# Results for crystals that contain aluminium: volume per atom, density and Poisson's ratio

Here we collect volume per atom, density and Poisson's ratio of 13 crystals that contain aluminium, each value calculated with PET-MAD-S 1.6+D3(BJ) using UPET.

| crystal | structure | volume per atom (Å³) | density (g/cm³) | Poisson's ratio |
|---|---|---|---|---|
| AlAgHg2Te4 | I-42m | 32.468 | 6.690 | 0.370 |
| YAlGa3In3N8 | Pm | 13.443 | 6.034 | 0.318 |
| Al2Cu2TeSeS2 | P1 | 20.822 | 4.503 | 0.316 |
| AlIn6As7 | R3m | 27.166 | 5.415 | 0.311 |
| AlIn4As5 | R3m | 26.853 | 5.323 | 0.307 |
| AlAuSeS | Cc | 22.267 | 6.245 | 0.265 |
| AlGa3In2As5P | P1 | 23.753 | 5.076 | 0.265 |
| Al2SbAs | P-4m2 | 25.727 | 4.044 | 0.264 |
| Al6Ga2P7N | Cm | 18.760 | 2.944 | 0.255 |
| AlB3P2N2 | P2_1/m | 13.127 | 2.362 | 0.254 |
| Al4GaAsP4 | R3m | 20.631 | 3.030 | 0.254 |
| Al2CS | P3m1 | 15.160 | 2.685 | 0.227 |
| Sc2Al2InN5 | R-3m | 10.195 | 5.354 | 0.218 |

The Poisson's ratio is highest for AlAgHg2Te4 (0.370) and lowest for Sc2Al2InN5 (0.218). The table shows the density mostly following the Poisson's ratio: higher Poisson's ratio, higher density. Al2SbAs and Sc2Al2InN5 do not fit the tendency. With the higher Poisson's ratio (0.264 against 0.218), Al2SbAs still has the lower density (4.044 g/cm³ against 5.354 g/cm³). AlAuSeS and Al2SbAs have nearly the same Poisson's ratio (0.265 and 0.264), but their density differs clearly: 6.245 g/cm³ against 4.044 g/cm³.